### Band gaps of crystals of space group C2/c

The table lists the band gaps of 11 crystals of space group C2/c, calculated with PBEsol in the unnamed plane-wave code. The mean atomic mass is derived from the formula alone.

```
crystal,band gap (eV),mean atomic mass (u)
CuO,0.0,39.8
Rb,0.0,85.5
Ga,0.0,69.7
V2O5,1.3,26.0
BaS2,1.4,67.2
Nb2O5,2.6,38.0
OsO4,3.5,50.8
Li2ZrO3,3.9,25.5
K2CO3,3.9,23.0
H2CBr2,4.2,34.8
SiO2,5.7,20.0
```

As a rule, the mean atomic mass is lower where the band gap is larger, with some exceptions. OsO4 runs against this: its band gap is larger than that of V2O5 (3.5 eV against 1.3 eV), yet its mean atomic mass is higher (50.8 u against 26.0 u).